The table lists the mean nearest-neighbour distance and density of states near the Fermi level of 11 films that contain carbon. All values were calculated with PBE in CP2K.

| crystal | crystal structure | film | mean nearest-neighbour distance (Å) | DOS within 0.2 eV of the Fermi level (states/eV per atom) |
|---|---|---|---|---|
| HfC(001) | rock salt | 9.3 Å | 2.27 | 0.1 |
| HfNbC2(001) | – | 9 Å, Hf at the surface | 2.22 | 0.3 |
| Ta2VC3(110) | – | 9 Å, V at the surface | 2.11 | 0.4 |
| Ta2CS(11-20) | – | 8 Å, C at the surface | 2.24 | 0.5 |
| Ta3W2C5(11-20) | – | 8 Å, W at the surface | 2.13 | 0.6 |
| Ta10B2C3S5(11-20) | – | 8 Å, B at the surface | 2.25 | 0.6 |
| V3WC2(10-10) | – | 10 Å, W at the surface | 2.01 | 0.6 |
| Ta4W2C3(10-10) | – | 8 Å, W at the surface | 2.12 | 0.6 |
| LuYC(11-20) | – | 7 Å, Lu at the surface | 2.28 | 0.8 |
| V2C(10-10) | – | 10 Å, V at the surface | 1.99 | 0.8 |
| Y2C(11-20) | – | 7 Å, Y at the surface | 2.29 | 0.9 |

We see no clear link between the density of states near the Fermi level and the mean nearest-neighbour distance here. In the table, the mean nearest-neighbour distance ranges from 1.99 Å for V2C(10-10) to 2.29 Å for Y2C(11-20). So Y2C(11-20) has the largest mean nearest-neighbour distance and V2C(10-10) the smallest mean nearest-neighbour distance.